Each row of the table is one of 10 point defects in crystals that contain gallium, and the columns give its distance to the site's neighbours and change in volume per atom. The numbers were calculated in tblite 0.8.0 with GFN1-xTB.

| crystal | crystal structure | defect | mean distance to neighbours (Å) | change in volume (%) |
|---|---|---|---|---|
| Ga5SbAs4 | Cm | Te-doped, cell of 30 atoms | 2.7525 | 3.056 |
| Al3Ga3As5P | P3m1 | Te-doped, cell of 48 atoms | 2.7300 | 2.276 |
| Al2Ga2As3P | R3m | Ge-doped, cell of 32 atoms | 2.5872 | 0.849 |
| GaAs | wurtzite | Zn-doped, cell of 48 atoms | 2.5561 | −0.595 |
| Al2Ga2AsP3 | Fmm2 | Ge-doped, cell of 32 atoms | 2.5388 | 1.047 |
| GaInP2 | P-4m2 | Mg-doped, cell of 32 atoms | 2.4678 | −0.721 |
| Ga3AlAs4 | Pmm2 | Si-doped, cell of 32 atoms | 2.3707 | 0.424 |
| GaAlAs2 | Cm | Si-doped, cell of 32 atoms | 2.3635 | 0.274 |
| Ga5As2P3 | R3m | Si-doped, cell of 30 atoms | 2.3366 | 0.358 |
| Al3Ga2InAs6 | P3m1 | 16.7% C | 2.2128 | −8.467 |

Across the table, a larger change in volume per atom tends to go with a larger distance to the site's neighbours. Compare Si-doped Ga3AlAs4 with Zn-doped GaAs. Although Si-doped Ga3AlAs4 has the larger change in volume per atom (0.424 %, against −0.595 %), its distance to the site's neighbours of 2.3707 Å is smaller than the 2.5561 Å of Zn-doped GaAs. Of the crystals listed, Te-doped Ga5SbAs4 has the largest distance to the site's neighbours (2.7525 Å) and Al3Ga2InAs6 with 16.7% C the smallest (2.2128 Å).